### Gallium vacancies in crystals that contain arsenic compared by outward shift of the neighbours and maximum shift of a host atom

Collected below are 15 gallium vacancies in crystals that contain arsenic and their outward shift of the neighbours and maximum shift of a host atom, each value the result of a GFN1-xTB calculation in tblite 0.8.0.

| crystal | crystal structure | defect | mean outward shift of neighbours (Å) | max. shift of a host atom (Å) |
|---|---|---|---|---|
| Ga6SbAs5 | R3 | Ga vacancy (site 3 of 4), cell of 23 atoms | −0.028 | 0.09 |
| Ga7InAs8 | Cm | Ga vacancy (site 6 of 7), cell of 31 atoms | −0.144 | 0.19 |
| Ga2AsP | C2 | Ga vacancy (next to 2 As and 2 P), cell of 35 atoms | −0.080 | 0.14 |
| GaAs | NiAs type | Ga vacancy, cell of 35 atoms | 0.066 | 0.27 |
| Ga3InAs4 | Amm2 | Ga vacancy (site 2 of 2), cell of 31 atoms | −0.163 | 0.26 |
| Al2Ga2As3P | P-4m2 | Ga vacancy, +0.5% biaxial strain in the (001) plane, cell of 31 atoms | −0.182 | 0.19 |
| AlGa2As2P | Pm | Ga vacancy (site 2 of 4), cell of 23 atoms | −0.087 | 0.12 |
| GaAlAs2 | C2 | Ga vacancy (site 2 of 2), cell of 35 atoms | −0.235 | 0.28 |
| Al3Ga2AsP4 | R3m | Ga vacancy (next to 3 As and 1 P), cell of 29 atoms | −0.183 | 0.20 |
| GaAl3As4 | Cm | Ga vacancy, cell of 31 atoms | −0.251 | 0.26 |
| Al3Ga2As5 | R3m | Ga vacancy (site 1 of 2), cell of 29 atoms | −0.215 | 0.24 |
| Ga3AlAs4 | P3m1 | Ga vacancy (site 3 of 3), cell of 31 atoms | −0.126 | 0.13 |
| Ga8As7N | R3 | Ga vacancy (site 3 of 4), cell of 31 atoms | −0.247 | 0.81 |
| Ga5InAs5P | Cm | Ga vacancy (site 3 of 5), cell of 35 atoms | −0.060 | 0.11 |
| Ga5InAs4P2 | Pm | Ga vacancy (site 3 of 5), cell of 23 atoms | −0.109 | 0.18 |

The Ga vacancy in Ga8As7N tops the list for maximum shift of a host atom with 0.81 Å, while the Ga vacancy in Ga6SbAs5 comes last with 0.09 Å. As a rule, the outward shift of the neighbours falls as the maximum shift of a host atom rises in this table. The tendency has exceptions, among them the Ga vacancy in GaAs and the Ga vacancy in Ga3AlAs4. Although the maximum shift of a host atom of the Ga vacancy in GaAs is larger, at 0.27 Å against 0.13 Å, its outward shift of the neighbours is larger: 0.066 Å against −0.126 Å.